**Distance to the site's neighbours, change in volume per atom, maximum gap near the Fermi level and substitution energy calculated for bromine-doped crystals that contain sulfur**

The table gives the distance to the site's neighbours, change in volume per atom, maximum gap near the Fermi level and substitution energy calculated for 11 bromine-doped crystals that contain sulfur. The calculations were performed with VASP at the PBE+D3(BJ) level.

```
crystal     crystal structure                                                              defect  mean distance to neighbours (Å)  change in volume (%)  max. gap near the Fermi level (eV)  substitution energy (eV)
W3MoSe2S6                  Pm                                          Br-doped, cell of 24 atoms                             2.66                  1.43                                 0.5                       1.6
WMo3Se7S                 P3m1                                          Br-doped, cell of 36 atoms                             2.62                 -0.08                                 0.5                       1.0
WSnSeS3                  P3m1                                          Br-doped, cell of 24 atoms                             2.63                  0.96                                 0.2                       1.0
W2TeS3                 Pmn2_1                                          Br-doped, cell of 24 atoms                             2.65                 -1.43                                 0.5                       0.5
AlPS4                    P222                                          Br-doped, cell of 24 atoms                             2.72                  3.42                                 1.5                       0.3
PtSn2Se4S2                 Cm                                          Br-doped, cell of 27 atoms                             2.76                  0.69                                 0.3                       0.3
Hg3TeS2                    C2                                          Br-doped, cell of 24 atoms                             2.83                  1.17                                 0.4                       0.2
HfS2                CdI2 type  Br-doped, −3% biaxial strain in the (0001) plane, cell of 27 atoms                             2.74                  1.19                                 0.7                       0.2
SbSI                     Pnma                                          Br-doped, cell of 24 atoms                             2.95                 -1.03                                 1.6                      -0.2
ZrHfSe2S2                  Pm                                          Br-doped, cell of 24 atoms                             2.80                  0.13                                 0.6                      -0.4
HfSn2SeS5                P3m1                                          Br-doped, cell of 36 atoms                             2.86                  0.68                                 0.8                      -0.5
```

A tendency for the distance to the site's neighbours to be smaller in crystals whose substitution energy is higher can be seen in the table. Contrary to this tendency, Br-doped W3MoSe2S6 has a higher substitution energy than Br-doped WMo3Se7S (1.6 eV against 1.0 eV), while its distance to the site's neighbours is larger (2.66 Å against 2.62 Å). The largest distance to the site's neighbours in the table is found for Br-doped SbSI (2.95 Å), and the smallest for Br-doped WMo3Se7S (2.62 Å).